Each row of the table is one of 9 sheets that contain oxygen, and the columns give the energy above the bulk and band gap. All values come from calculations with rev-vdW-DF2, run in Quantum ESPRESSO 7.5.

| crystal | form | energy above the bulk (J/m²) | band gap (eV) |
|---|---|---|---|
| CuPbO2 | 4 layers | 0.7 | 0.00 |
| ZrSO | 3 layers | 0.7 | 0.00 |
| CdH2O2 | 2 layers | 0.5 | 1.90 |
| AlBCO | 2 layers | 0.4 | 0.74 |
| SnO | 5 layers | 0.4 | 0.36 |
| CdPbO2 | 2 layers | 0.4 | 1.15 |
| NiO2 | 3 layers | 0.3 | 0.93 |
| MgPb3O4 | 2 layers | 0.2 | 2.40 |
| MgPbO2 | 4 layers | 0.2 | 1.84 |

As a general tendency, the band gap is smaller where the energy above the bulk is higher. Not every pair follows the trend. CdH2O2, whose energy above the bulk is higher than that of NiO2 (0.5 J/m² versus 0.3 J/m²), has a band gap of 1.90 eV, which is larger than the 0.93 eV found for NiO2.